For 15 films that contain aluminium, the electron affinity, surface energy and minimum direct gap were calculated with PBE in VASP. The values are given below.

```
crystal             crystal structure    film  electron affinity (eV)  surface energy (J/m²)  minimum direct gap (eV)
Al2O3(0001)                      R-3c  17.5 Å                   1.745                    1.5                     4.78
ScAlO3(11-20)                     R-3   5.1 Å                   3.039                    1.4                     3.37
NaLiAl2S4(11-20)                 P3m1   9.6 Å                   3.477                    0.0                     2.31
AlB3N4(11-20)                    P3m1   4.1 Å                   3.537                    1.4                     1.77
LaAl2BiO6(100)                  I-42m   8.1 Å                   3.584                    1.1                     2.44
AlIn4Sb3As2(11-20)                R3m   4.5 Å                   3.715                    0.3                     1.49
Al3Sb2P(100)                    I-4m2   4.2 Å                   3.816                    0.5                     1.16
Al2TeC(11-20)                     R3m   7.3 Å                   3.851                    0.4                     0.91
Al3GaInAs5(11-20)                 R3m   8.2 Å                   4.031                    0.6                     1.39
AlGaIn3As3N2(010)                  Cm   7.8 Å                   4.285                    0.4                     0.73
AlInBAs3(11-20)                  P3m1   5.9 Å                   4.325                    0.2                     0.50
Al2AsP(11-20)                     R3m  17.9 Å                   4.415                    0.8                     1.47
ScAl3Ga2N6(010)                  C2/m  13.4 Å                   4.466                    2.6                     0.43
AlInCu2O4(10-10)                P-3m1   8.1 Å                   4.524                    0.5                     0.90
AlGaS3(100)                      C2/m  15.1 Å                   4.638                    0.2                     1.67
```

Of all entries, the electron affinity is largest for AlGaS3(100), at 4.638 eV, and smallest for Al2O3(0001), at 1.745 eV. A larger electron affinity tends to go with a smaller minimum direct gap, though not in every case.

AlGaS3(100) and Al2TeC(11-20) run against this. AlGaS3(100) has the larger electron affinity (4.638 eV against 3.851 eV), but its minimum direct gap, 1.67 eV, is larger than the 0.91 eV of Al2TeC(11-20). Mean electron affinity: 3.223 eV for the 4 crystals that contain oxygen, 4.051 eV for all others.